Net spin moments per atom computed for crystals of four elements

For 16 crystals of four elements, the net spin moments per atom given below were obtained from PBE calculations performed with VASP. These calculations were performed on structures relaxed earlier with PBEsol. Only the mean atomic mass is taken directly from the formula rather than from the calculations.

```
crystal,structure,mean atomic mass (u),net moment per atom (μB)
FePdSnPb3,C2,150.43,0.36
MnNiRhSn,F-43m,83.81,1.06
Ru2SnPb3O9,P4/mmm,72.43,0.26
ZrHf2VN4,Cmmm,69.40,0.14
La2HfNiO6,P4/mmm,61.10,0.00
Rb2CrTlF6,Fm-3m,54.13,0.30
Ta2NbVO8,Imm2,52.81,0.25
Mn3Ga2Co3N2,Pmmm,50.91,0.19
TaV2WO8,Cmm2,49.56,0.24
Sr2RuSnO6,P4/mbm,49.10,0.17
TiCrCuS4,Ima2,41.66,0.42
Cr2AlCuS6,R3,38.69,0.41
Ti2TaVO8,Cmm2,37.97,0.17
NbVMn2O7,Cm,33.25,0.91
NbCrS2O10,P4,26.36,0.19
MgAl4CuO8,F-43m,23.13,0.07
```

We find no systematic dependence of the net spin moment per atom on the mean atomic mass among these crystals. The net spin moment per atom ranges from 0.00 μB for La2HfNiO6 to 1.06 μB for MnNiRhSn.